## Crystals that contain oxygen: volume per atom and elastic constant C33

This file covers 13 crystals that contain oxygen. Their volume per atom and elastic constant C33 are results of calculations with rigid-ion Morse in LAMMPS, not measured values.

```json
[
  {"crystal": "MgZn4O5 (R-3m)", "volume per atom (Å³)": 9.145, "C33 (GPa)": 346},
  {"crystal": "MgNi2O3 (P-3m1)", "volume per atom (Å³)": 9.301, "C33 (GPa)": 335},
  {"crystal": "Mg3ZnO4 (R-3m)", "volume per atom (Å³)": 9.406, "C33 (GPa)": 320},
  {"crystal": "Mn2NiO3 (P-3m1)", "volume per atom (Å³)": 10.312, "C33 (GPa)": 265},
  {"crystal": "Zr2TiSiO8 (I-4)", "volume per atom (Å³)": 10.474, "C33 (GPa)": 383},
  {"crystal": "Mg3ZnGe2O8 (P-3m1)", "volume per atom (Å³)": 11.297, "C33 (GPa)": 314},
  {"crystal": "Sc2ZnGeO6 (P-6m2)", "volume per atom (Å³)": 11.507, "C33 (GPa)": 202},
  {"crystal": "MgZn6O7 (R3m)", "volume per atom (Å³)": 11.718, "C33 (GPa)": 236},
  {"crystal": "Ca3TiCoO6 (R-3c)", "volume per atom (Å³)": 12.194, "C33 (GPa)": 274},
  {"crystal": "BaSr2Ti3O9 (P-3m1)", "volume per atom (Å³)": 12.328, "C33 (GPa)": 335},
  {"crystal": "CaSnO3 (R-3)", "volume per atom (Å³)": 13.373, "C33 (GPa)": 186},
  {"crystal": "CaZn2O3 (P3m1)", "volume per atom (Å³)": 13.751, "C33 (GPa)": 231},
  {"crystal": "Sr2CaO3 (P-3m1)", "volume per atom (Å³)": 15.783, "C33 (GPa)": 135}
]
```

Values of the volume per atom lie between 9.145 Å³, for MgZn4O5, and 15.783 Å³, for Sr2CaO3. In general, a larger volume per atom is accompanied by a lower elastic constant C33, with some exceptions. One case that departs from this is BaSr2Ti3O9, whose volume per atom of 12.328 Å³ exceeds the 10.312 Å³ of Mn2NiO3, while its elastic constant C33 of 335 GPa is higher than the 265 GPa of Mn2NiO3. Mg3ZnGe2O8 and Sc2ZnGeO6 have nearly the same volume per atom (11.297 Å³ and 11.507 Å³) but clearly different values of the elastic constant C33 (314 GPa and 202 GPa).